In the table, 8 crystals of space group P-43m that contain phosphorus are listed together with their lattice parameters a, obtained from PBEsol+D3 calculations performed in GPAW 26.7.0. No calculation is involved in the mean atomic mass, which is determined by the formula.

```json
[
  {"crystal": "Al3GaP4", "mean atomic mass (u)": 34, "a (Å)": 5.45},
  {"crystal": "Ga4PN3", "mean atomic mass (u)": 44, "a (Å)": 4.78},
  {"crystal": "AlGa3P4", "mean atomic mass (u)": 45, "a (Å)": 5.46},
  {"crystal": "Ga4AsP3", "mean atomic mass (u)": 56, "a (Å)": 5.51},
  {"crystal": "Ga3InP4", "mean atomic mass (u)": 56, "a (Å)": 5.55},
  {"crystal": "Ga4SbP3", "mean atomic mass (u)": 62, "a (Å)": 5.61},
  {"crystal": "GaIn3P4", "mean atomic mass (u)": 67, "a (Å)": 5.74},
  {"crystal": "Ga4BiP3", "mean atomic mass (u)": 73, "a (Å)": 5.66}
]
```

Of the crystals listed, GaIn3P4 has the largest lattice parameter a, 5.74 Å, and Ga4PN3 has the smallest lattice parameter a, 4.78 Å. When the crystals are compared in pairs, the one with the larger lattice parameter a usually also has the higher mean atomic mass. This does not hold for Al3GaP4 compared with Ga4PN3. With a larger lattice parameter a, 5.45 Å versus 4.78 Å, Al3GaP4 nonetheless has a lower mean atomic mass, 34 u versus 44 u. A steady increase of the lattice parameter a is observed on going down the group in Ga4AsP3 5.51 Å, Ga4SbP3 5.61 Å, Ga4BiP3 5.66 Å.